## Calculated maximum atomic spin moment and volume per atom for crystals that contain silicon

This table gives calculated maximum atomic spin moment and volume per atom of 9 crystals that contain silicon. The calculations were done with PBE+U in VASP 6.6.1.

```
crystal               max. spin moment of an atom (μB)  volume per atom (Å³)
Gd2Co3Si5 (Ibam)                                  6.89                  15.1
ZnNiSiO4 (Pnma)                                   1.81                  10.7
Gd5SiGe2 (Cmcm)                                   7.06                  26.2
Sr3NiSi2O8 (C2/c)                                 1.82                  13.1
Ba3Fe2Si4O14 (C2)                                 4.28                  13.9
Li2Gd2SiGe (Pmmn)                                 6.96                  20.5
GdRuSiGe (Immm)                                   6.91                  18.9
ZrMnSiO5 (P-1)                                    4.62                  13.4
Li4Gd7Zn4Si10 (Cmmm)                              6.93                  18.8
```

Most crystals with a larger volume per atom also have a larger maximum atomic spin moment, with some exceptions. The trend does not always hold. Ba3Fe2Si4O14 has a larger volume per atom than ZrMnSiO5 (13.9 Å³ against 13.4 Å³), yet its maximum atomic spin moment is smaller: 4.28 μB compared with 4.62 μB.